For 12 crystals that contain oxygen, the table gives the birefringence, static permittivity and electronic permittivity that the unnamed code yields at the r2SCAN level.

```
crystal          structure  birefringence, extraordinary less ordinary index  static relative permittivity  electronic relative permittivity
HfSiO4               F-43m                                            0.0000                           3.7                             2.156
CaMgC2O6               R-3                                           -0.1717                           7.5                             2.656
LiAlO2                 R3m                                           -0.0472                           7.5                             2.865
MgO              rock salt                                            0.0000                           9.7                             2.998
SiO2                rutile                                            0.0461                          10.6                             3.258
LuScB2O6               R-3                                           -0.0840                          12.3                             3.438
MgGa2O4                R3m                                           -0.0364                          10.0                             3.557
SiGeO4              I4_1md                                            0.0700                          12.4                             3.599
BaSnO3    cubic perovskite                                            0.0000                          18.3                             4.350
Hf3SnO8              I-42m                                           -0.0944                          93.3                             4.672
Zr3SnO8              I-42m                                           -0.1064                          66.0                             4.936
AlAgO2            P6_3/mmc                                           -0.0994                          10.0                             5.312
```

A higher electronic permittivity tends to go with a higher static permittivity in this set. An exception is AlAgO2, whose electronic permittivity of 5.312 is higher than that of SiGeO4 (3.599), while its static permittivity, 10.0, is lower than that of SiGeO4, 12.4. The electronic permittivity reaches its maximum for AlAgO2 (5.312) and its minimum for HfSiO4 (2.156).